I ran PET-OMAD-S calculations in UPET 0.3.1 on 8 crystals that contain antimony, and the table below collects their volume per atom and density. The column for mean atomic mass is derived from each formula, not computed.

```
crystal             mean atomic mass (u)  volume per atom (Å³)  density (g/cm³)
In2Au3Sb (C2/m)                   157.05                 20.94           12.451
OsSbSe (P2_1/c)                   130.32                 19.81           10.924
Zn3SbN (Pm-3m)                     66.38                 14.99            7.352
CuSiSb2 (P4/mmm)                   83.79                 19.47            7.147
LiLaSb2O7 (I-4m2)                  45.58                 13.83            5.474
B12BiSb2As3P6 (Pm)                 41.37                 13.57            5.063
K4AgAuSbAs (Cm)                    82.24                 30.84            4.428
InB2SbN2 (Cm)                      47.70                 20.76            3.816
```

As a rule, the mean atomic mass is higher where the volume per atom is larger, with some exceptions. Compare K4AgAuSbAs with OsSbSe: K4AgAuSbAs has the larger volume per atom (30.84 Å³ versus 19.81 Å³), but a mean atomic mass (82.24 u) that is lower than that of OsSbSe (130.32 u). InB2SbN2 compared with CuSiSb2 is a further case. Its volume per atom is larger (20.76 Å³ vs. 19.47 Å³), and its mean atomic mass is nevertheless lower (47.70 u vs. 83.79 u). The largest volume per atom in the table belongs to K4AgAuSbAs, at 30.84 Å³, and the smallest to B12BiSb2As3P6, at 13.57 Å³.